### Band gaps for a set of crystals that contain tellurium

We calculated the band gaps of 15 crystals that contain tellurium with HSE06@PBE in GPAW, and the table summarizes the results. The crystal structures had been relaxed with PBEsol before these calculations. The mean atomic mass in the table is not a result of the calculations. It follows directly from the formula.

\begin{tabular}{lrrr}
\hline
crystal & structure & mean atomic mass (u) & band gap (eV) \\
\hline
Na2Li2TeSe & R3m & 44.4 & 2.9 \\
Ga4TeSeS2 & Pm & 68.7 & 2.0 \\
Mg2TeSe & Cm & 63.8 & 2.9 \\
BaSrZnTeO6 & F-43m & 51.4 & 2.8 \\
NaAg2SbTe4 & I-42m & 108.9 & 0.8 \\
Zn6Te3Se2S & Pm & 80.4 & 1.9 \\
MgZn2Te2Se & Imm2 & 81.5 & 2.1 \\
Zn3Te2S & I-4m2 & 80.6 & 2.0 \\
Y4TeSeO4 & Cmmm & 62.6 & 2.4 \\
Pb8Te7S & Pmmm & 161.4 & 0.7 \\
Zn3CdTe4 & P6\_3mc & 102.4 & 2.0 \\
MgCd2Te2Se & Cm & 97.2 & 1.8 \\
Li2AlGaTe4 & I-4 & 77.6 & 2.4 \\
Ge3SnTe4 & C2/m & 105.9 & 0.3 \\
Rb2Te & antifluorite & 99.5 & 2.7 \\
\hline
\end{tabular}

Crystals with a larger band gap mostly have a lower mean atomic mass, though this is a tendency and not a strict rule. The trend does not hold for Rb2Te and Ga4TeSeS2. The band gap is 2.7 eV for Rb2Te and 2.0 eV for Ga4TeSeS2, while the mean atomic mass is 99.5 u and 68.7 u respectively, so the mean atomic mass of Rb2Te is higher.